For 7 crystals that contain oxygen, the formation energy, density and volume per atom were obtained from MACE-MPA-0+D3(BJ) calculations in MACE and are collected in the following table. The mean atomic mass in the table is not a result of the calculations but follows directly from the chemical formula.

| crystal | structure | formation energy (eV/atom) | mean atomic mass (u) | density (g/cm³) | volume per atom (Å³) |
|---|---|---|---|---|---|
| ZnGa4CdO8 | F-43m | -1.9188 | 42 | 6.225 | 11.14 |
| ZnCdO2 | Pmc2_1 | -1.3538 | 52 | 6.133 | 14.20 |
| Si3As2O9 | P6_3/m | -2.3907 | 27 | 3.245 | 13.82 |
| Ba2LaTaO6 | R-3 | -3.3293 | 69 | 7.025 | 16.32 |
| Ba2CaTi3O9 | Amm2 | -3.3124 | 40 | 5.307 | 12.56 |
| MgZnO2 | R3m | -2.1958 | 30 | 4.196 | 12.04 |
| Hf3GeO8 | C2/m | -3.2442 | 61 | 8.656 | 11.77 |

Of all entries, Hf3GeO8 shows the highest density (8.656 g/cm³) and Si3As2O9 the lowest (3.245 g/cm³). A tendency for the density to be higher in crystals whose mean atomic mass is higher can be seen in the table. A deviation is observed for ZnCdO2 compared with ZnGa4CdO8. Its mean atomic mass is higher (52 u against 42 u), but its density (6.133 g/cm³) is lower than that of ZnGa4CdO8 (6.225 g/cm³). The density is obtained as the mean atomic mass in u divided by the volume per atom in Å³, multiplied by 1.6605 to give g/cm³.